Below are 7 films that contain titanium with their work function and density of states near the Fermi level, all computed at the LDA level using CP2K. Geometries were relaxed with PBEsol before the runs reported here.

| crystal | crystal structure | film | work function (eV) | DOS within 0.2 eV of the Fermi level (states/eV per atom) |
|---|---|---|---|---|
| ZrTiN2(010) | C2/m | 14.0 Å | 3.191 | 0.393 |
| TiAlN2(11-20) | P3m1 | 9.5 Å | 3.402 | 0.427 |
| ZrTi5N6(100) | C2/m | 6.4 Å | 3.465 | 0.363 |
| Ti2SiGe(010) | P2_1/m | 9.1 Å | 4.053 | 0.548 |
| TiAl2(100) | Cmmm | 9.8 Å | 4.312 | 0.668 |
| TiNiSi4(11-20) | R-3m | 3.6 Å | 4.433 | 0.488 |
| Ti2Sn(11-20) | P6_3/mmc | 9.4 Å | 4.538 | 0.953 |

Of all entries, Ti2Sn(11-20) has the largest work function, at 4.538 eV, and ZrTiN2(010) the smallest, at 3.191 eV. On the whole, entries whose density of states near the Fermi level is higher also show a larger work function. ZrTiN2(010) runs against this trend: its density of states near the Fermi level is higher than that of ZrTi5N6(100) (0.393 states/eV per atom against 0.363 states/eV per atom), yet its work function, at 3.191 eV, is smaller than the 3.465 eV of ZrTi5N6(100).